**Point defects in crystals that contain carbon compared by gap between filled and empty levels and defect formation energy**

This entry covers 10 point defects in crystals that contain carbon. Their gap between filled and empty levels and defect formation energy come from PBEsol calculations run in Quantum ESPRESSO.

```
crystal    crystal structure                                                                 defect  gap between filled and empty levels (eV)  defect formation energy (eV)
HfSiC2                   R3m                                           Hf vacancy, cell of 27 atoms                                      0.00                          7.31
ZrSiC2                  P3m1                             Zr vacancy (site 1 of 4), cell of 47 atoms                                      0.00                          7.55
LiC                     Immm  Li vacancy, −1.2% biaxial strain in the (001) plane, cell of 31 atoms                                      0.00                          4.26
SiPbC2                  P3m1                             Pb vacancy (site 1 of 2), cell of 31 atoms                                      0.00                         −3.44
Mg3TeC                 Pm-3m                                       H interstitial, cell of 36 atoms                                      0.00                          0.55
Si5GeSnC5                 Cm             Ge-on-Si antisite (next to 3 C and 1 Ge), cell of 36 atoms                                      0.03                          0.76
SiC                   P6_3mc                                       C interstitial, cell of 33 atoms                                      0.21                          7.17
SiSnC2                  P3m1                       C-on-Si antisite (site 3 of 3), cell of 36 atoms                                      0.59                          4.89
TiSiC2                  P3m1                                     C-on-Si antisite, cell of 36 atoms                                      0.85                          4.65
CsRbB2C14               Imm2                                            B vacancy, cell of 35 atoms                                      1.03                          6.81
```

In this table, the defect formation energy and the gap between filled and empty levels show no clear relation.

The defects are neutral, and their energies are for atoms exchanged with the pure elements.